**Table of maximum gap near the Fermi level, change in volume per atom and distance to the site's neighbours for point defects in crystals that contain arsenic**

Calculated values, PBE+D3(BJ) in GPAW: maximum gap near the Fermi level, change in volume per atom and distance to the site's neighbours for 9 point defects in crystals that contain arsenic, one row per crystal.

| crystal | crystal structure | defect | max. gap near the Fermi level (eV) | change in volume (%) | mean distance to neighbours (Å) |
|---|---|---|---|---|---|
| As2S3 | C2/m | Si-doped, cell of 30 atoms | 0.8 | −0.941 | 2.337 |
| AlInAsP | Pmm2 | 25% S | 0.4 | −0.529 | 2.541 |
| As4P3Cl3 | Pc | Sb-doped, cell of 40 atoms | 0.6 | 0.665 | 2.658 |
| TiAsCl | P3m1 | Sc-doped, −1% biaxial strain in the (0001) plane, cell of 27 atoms | 0.2 | 1.121 | 2.582 |
| Al3Sb2As | P3m1 | 25% Si | 0.2 | −4.190 | 2.488 |
| AlAsSe2S2 | P-4 | Sb-doped, cell of 24 atoms | 1.2 | 2.316 | 2.465 |
| Al2AsP | P-4m2 | Ge-doped, cell of 32 atoms | 0.9 | 0.361 | 2.439 |
| SbAsF6 | Pm | Ge-doped, cell of 32 atoms | 2.9 | −1.621 | 1.811 |
| As2Se3 | C2/m | S-doped, cell of 30 atoms | 0.6 | −0.625 | 2.507 |

I see a tendency for the maximum gap near the Fermi level to be smaller where the distance to the site's neighbours is larger. Sb-doped As4P3Cl3 and Al3Sb2As with 25% Si do not fit the trend: distance to the site's neighbours 2.658 Å against 2.488 Å, yet maximum gap near the Fermi level 0.6 eV against 0.2 eV, so the maximum gap near the Fermi level of Sb-doped As4P3Cl3 is larger. I get the smallest distance to the site's neighbours for Ge-doped SbAsF6 (1.811 Å) and the largest distance to the site's neighbours for Sb-doped As4P3Cl3 (2.658 Å).